# Crystals that contain tin and their calculated bulk modulus and band gap

This table gives the bulk modulus and band gap of 8 crystals that contain tin as calculated with rev-vdW-DF2 in Quantum ESPRESSO.

| crystal | structure | bulk modulus (GPa) | band gap (eV) |
|---|---|---|---|
| SnS | NiAs type | 50.44 | 0.0 |
| SnI4 | P-43m | 5.75 | 0.6 |
| SnSeS | P3m1 | 34.00 | 0.7 |
| AlSnPS | P3m1 | 32.28 | 0.7 |
| SnPb3O6 | R3 | 51.41 | 1.6 |
| SnBr4 | P-43m | 6.10 | 1.6 |
| Si3SnO6 | R3 | 52.91 | 1.6 |
| SnCl4 | P-43m | 6.31 | 2.6 |

The bulk modulus and the band gap show no clear relation in this table. The series SnCl4 6.31 GPa, SnBr4 6.10 GPa, SnI4 5.75 GPa replaces one element by the next one down its group at each step, and the bulk modulus decreases every time. Of all crystals in the table, Si3SnO6 has the highest bulk modulus, at 52.91 GPa, and SnI4 the lowest, at 5.75 GPa. SnS and SnPb3O6 sit almost level in bulk modulus (50.44 GPa and 51.41 GPa), while their band gap values, 0.0 eV and 1.6 eV, are well apart.